**Crystals of space group R3m that contain sulfur: band gap, Poisson's ratio and bulk modulus**

This table holds calculated band gap, Poisson's ratio and bulk modulus for 10 crystals of space group R3m that contain sulfur. The calculations used PBE and were run in VASP.

```
crystal,band gap (eV),Poisson's ratio,bulk modulus (GPa)
Ga2CS,0.922,0.23,74.9
CuSbSO,0.646,0.37,70.5
Zn4CdTeS4,0.000,0.31,57.9
MgHgS2,0.730,0.35,52.7
VCu3SeS3,0.941,0.25,40.4
NaSbSeS,0.828,0.26,39.4
TaCu3SeS3,1.819,0.24,37.5
NaBiSeS,1.284,0.25,37.3
NbCu3SeS3,1.567,0.23,37.1
VCu3Se3S,0.815,0.25,36.5
```

In most cases, the crystal with the larger band gap has the lower Poisson's ratio. An exception: NaBiSeS has a larger band gap than Ga2CS (1.284 eV against 0.922 eV), yet its Poisson's ratio of 0.25 is higher than the 0.23 of Ga2CS. Consider VCu3SeS3 0.25, NbCu3SeS3 0.23, TaCu3SeS3 0.24. Only one element differs, moving down a group, but the Poisson's ratio goes up and down. Of the crystals listed, 6 contain selenium. Their mean Poisson's ratio is 0.25, against 0.32 for the others.

Whether every crystal here can be made is not shown by these calculations. Some are known only on paper.